### Films with (11-20) faces and their net spin moment per atom, work function and density of states near the Fermi level

For 13 films with (11-20) faces we ran LDA calculations in SIESTA 5.4.2. The table shows the resulting net spin moment per atom, work function and density of states near the Fermi level. Structure relaxation was done beforehand, using PBEsol.

<table>
<tr><th>crystal</th><th>crystal structure</th><th>film</th><th>net moment per atom (μB)</th><th>work function (eV)</th><th>DOS within 0.2 eV of the Fermi level (states/eV per atom)</th></tr>
<tr><td>Na2MnN2(11-20)</td><td>P-3m1</td><td>8.9 Å</td><td>0.3</td><td>1.6</td><td>0.337</td></tr>
<tr><td>HfVN2(11-20)</td><td>P-6m2</td><td>3.6 Å</td><td>0.3</td><td>2.7</td><td>0.596</td></tr>
<tr><td>Zr3TiW2C6(11-20)</td><td>–</td><td>9 Å, Ti at the surface</td><td>0.0</td><td>3.0</td><td>0.380</td></tr>
<tr><td>CaMn2Sb2(11-20)</td><td>P-3m1</td><td>4.2 Å</td><td>1.5</td><td>4.0</td><td>0.849</td></tr>
<tr><td>Al3Co(11-20)</td><td>R-3m</td><td>5.6 Å</td><td>0.2</td><td>4.2</td><td>0.730</td></tr>
<tr><td>FeCoNi(11-20)</td><td>P3m1</td><td>4.9 Å</td><td>1.7</td><td>4.3</td><td>1.315</td></tr>
<tr><td>CrFeTe2(11-20)</td><td>P-3m1</td><td>4.0 Å</td><td>1.2</td><td>4.4</td><td>1.485</td></tr>
<tr><td>CoNi(11-20)</td><td>R-3m</td><td>3.7 Å</td><td>1.3</td><td>4.6</td><td>1.626</td></tr>
<tr><td>Fe2Pd3Te5(11-20)</td><td>–</td><td>10 Å, Fe at the surface</td><td>0.4</td><td>4.6</td><td>0.818</td></tr>
<tr><td>FePd(11-20)</td><td>R-3m</td><td>5.4 Å</td><td>1.6</td><td>4.6</td><td>0.895</td></tr>
<tr><td>NiPt(11-20)</td><td>R-3m</td><td>6.7 Å</td><td>0.5</td><td>4.8</td><td>1.735</td></tr>
<tr><td>ZnCoSO(11-20)</td><td>P3m1</td><td>5.2 Å</td><td>0.7</td><td>5.0</td><td>0.621</td></tr>
<tr><td>CoPtO2(11-20)</td><td>R-3m</td><td>5.6 Å</td><td>0.2</td><td>5.0</td><td>0.818</td></tr>
</table>

If you compare pairs of crystals, the one with the higher density of states near the Fermi level mostly also has the larger net spin moment per atom. The tendency does not hold for NiPt(11-20) and CaMn2Sb2(11-20). The density of states near the Fermi level of NiPt(11-20) is 1.735 states/eV per atom and that of CaMn2Sb2(11-20) is 0.849 states/eV per atom, but the net spin moment per atom of NiPt(11-20) (0.5 μB) is smaller than that of CaMn2Sb2(11-20) (1.5 μB). Another exception is CoPtO2(11-20): it has a higher density of states near the Fermi level than ZnCoSO(11-20) (0.818 states/eV per atom versus 0.621 states/eV per atom), but its net spin moment per atom is smaller (0.2 μB versus 0.7 μB).